Using GPAW at the HSE06@PBE level, we obtained the ionisation energy, electron affinity and band gap of 8 films with (111) faces, as listed below. Each structure had been relaxed with r2SCAN before the present calculations.

```
crystal        crystal structure              film  ionisation energy (eV)  electron affinity (eV)  band gap (eV)
C(111)                   diamond  22.6 Å, H-capped                     3.9                   0.731          3.181
CaF2(111)               fluorite             9.4 Å                     9.8                   1.102          8.739
SrF2(111)               fluorite             6.6 Å                     9.5                   1.137          8.329
BaCl2(111)              fluorite             8.4 Å                     8.1                   1.469          6.609
Rb2TeCl6(111)              Fm-3m             6.1 Å                     6.6                   3.106          3.518
Cs2SnCl6(111)              Fm-3m            12.4 Å                     7.8                   3.599          4.212
Cs2PtI6(111)               Fm-3m             6.5 Å                     6.1                   4.273          1.809
K2PtBr6(111)               Fm-3m             6.1 Å                     7.1                   4.467          2.613
```

At 8.739 eV, the band gap of CaF2(111) is the largest in the table. That of Cs2PtI6(111), 1.809 eV, is the smallest. There is a clear tendency for the band gap to be larger in crystals whose ionisation energy is higher. For Cs2PtI6(111) and C(111), the trend does not hold: the ionisation energy is 6.1 eV for Cs2PtI6(111) and 3.9 eV for C(111), whereas the band gap is 1.809 eV and 3.181 eV, respectively, so the band gap of Cs2PtI6(111) is smaller.